We calculated the density and volume per atom of 15 crystals that contain aluminium. The method was PET-OMAD-S, and the program was UPET. The results are in the table. Unlike the other columns, the mean atomic mass was not computed. It was derived from the formula.

```
crystal        structure  density (g/cm³)  mean atomic mass (u)  volume per atom (Å³)
Al2In2BiSbAs2       Pmm2             5.45                  95.5                 29.09
AlIn5As6            P3m1             5.32                  87.6                 27.34
AlGaIn2SbAs3        Pmm2             5.21                  84.1                 26.83
BaAlGa             P-6m2             4.49                  78.0                 28.87
AlCu6Sn             Pmm2             8.49                  65.9                 12.88
AlSbAsP              R3m             3.98                  63.7                 26.58
Lu2ScAlO6         P4/mmm             7.54                  51.8                 11.41
BaSr2Al3Ge3H3         R3             4.38                  51.2                 19.43
AlGa3P4            I-42m             3.70                  45.0                 20.20
AlSbN2                Cm             4.89                  44.2                 15.00
Al2GaAsP2           P3m1             3.41                  43.4                 21.15
Al3InP4             P3m1             3.07                  40.0                 21.63
ScAlInN3            P3m1             5.94                  38.1                 10.66
MgAlGaO4             R3m             4.24                  26.4                 10.36
GaAl3N4            P-43m             4.01                  25.8                 10.71
```

Mean atomic mass and volume per atom tended to rise together. A higher mean atomic mass usually came with a larger volume per atom. Compare AlCu6Sn with Al3InP4. The mean atomic mass of AlCu6Sn was 65.9 u, that of Al3InP4 was 40.0 u. The volume per atom came to 12.88 Å³ and 21.63 Å³. So the volume per atom of AlCu6Sn was smaller, against the tendency. The volume per atom ranged from 10.36 Å³ for MgAlGaO4 to 29.09 Å³ for Al2In2BiSbAs2. Compare Lu2ScAlO6 with BaSr2Al3Ge3H3. Their mean atomic mass values were close, 51.8 u and 51.2 u. Their volume per atom values, 11.41 Å³ and 19.43 Å³, were clearly apart. Among the crystals that contain arsenic, 5 in all, the volume per atom averaged 26.20 Å³. The remaining crystals averaged 16.11 Å³.